In this table you will find 11 crystals that contain iron. I computed their maximum atomic spin moments with optB88-vdW, running SIESTA. These values rest on structures that had already been relaxed, using LDA rather than the present method. The column with the mean atomic mass needs no calculation, since the formula already fixes it.

| crystal | structure | mean atomic mass (u) | max. spin moment of an atom (μB) |
|---|---|---|---|
| Li2FeNi3O8 | R-3m | 27 | 1.248 |
| TiFe3Ge8 | C222 | 66 | 1.289 |
| CrFe3Ge8 | C222 | 67 | 1.383 |
| MnFe3Ge8 | C222 | 67 | 1.255 |
| Fe3Ni3Se8 | C2/m | 70 | 0.906 |
| MnFe2Ni2Pd3 | Pmmm | 75 | 2.831 |
| Fe2CoNi2Pd3 | Pmmm | 76 | 2.991 |
| Fe3ReGe8 | C222 | 78 | 1.549 |
| Fe2Ni2Pd3Rh | Pmmm | 81 | 3.102 |
| Fe2Ni2Pd3Ir | Pmmm | 93 | 3.053 |
| Fe2Pt3 | R-3m | 139 | 2.628 |

As a rough rule, the higher the mean atomic mass, the larger the maximum atomic spin moment, with some exceptions. Compare Fe3Ni3Se8 and TiFe3Ge8. The mean atomic mass is 70 u for Fe3Ni3Se8 and 66 u for TiFe3Ge8, the maximum atomic spin moment 0.906 μB and 1.289 μB. Here the crystal with the higher mean atomic mass has the smaller maximum atomic spin moment, contrary to the trend. The 4 crystals that contain palladium have a mean maximum atomic spin moment of 2.994 μB, the others one of 1.465 μB. I find the largest maximum atomic spin moment for Fe2Ni2Pd3Rh, at 3.102 μB, and the smallest for Fe3Ni3Se8, at 0.906 μB. Whether all of these crystals can actually be made is not something these calculations reveal, and some are known only on paper.